Calculated density of states near the Fermi level and work function of films that contain nitrogen

The table lists the calculated density of states near the Fermi level and work function of 13 films that contain nitrogen, obtained with r2SCAN in VASP. All structures are those obtained by prior relaxation with PBE.

| crystal | crystal structure | film | DOS within 0.2 eV of the Fermi level (states/eV per atom) | work function (eV) |
|---|---|---|---|---|
| TiNbN2(11-20) | P3m1 | 9.6 Å | 0.455 | 3.47 |
| Zr4C3N(11-20) | R-3m | 6.6 Å | 0.341 | 2.96 |
| Hf4N3(11-20) | R3m | 4.8 Å | 0.615 | 3.50 |
| Nb5CN4(001) | I4/m | 8.8 Å | 0.475 | 3.25 |
| ZrTiCrN3(010) | Imm2 | 6.6 Å | 0.350 | 3.00 |
| HfTi3N4(010) | C2/m | 6.1 Å | 0.481 | 3.19 |
| TiNb2MoN4(11-20) | P-6m2 | 4.4 Å | 0.464 | 3.46 |
| FeN(110) | zinc blende | 7.5 Å | 0.517 | 5.11 |
| Zr2AlN(10-10) | P6_3/mmc | 8.5 Å | 0.674 | 3.96 |
| Mo2N(11-20) | R-3m | 7.3 Å | 0.807 | 4.05 |
| RuWN(100) | P4/nmm | 7.1 Å | 0.596 | 4.59 |
| TiCrN2(110) | P4/mmm | 4.2 Å | 0.372 | 3.29 |
| Hf2Ti2CN3(11-20) | R-3m | 6.3 Å | 0.450 | 3.46 |

Among these crystals the density of states near the Fermi level is highest for Mo2N(11-20) (0.807 states/eV per atom) and lowest for Zr4C3N(11-20) (0.341 states/eV per atom). In most cases the density of states near the Fermi level is higher where the work function is larger. Although the work function of Hf2Ti2CN3(11-20) is larger than that of HfTi3N4(010) (3.46 eV against 3.19 eV), its density of states near the Fermi level is lower (0.450 states/eV per atom against 0.481 states/eV per atom).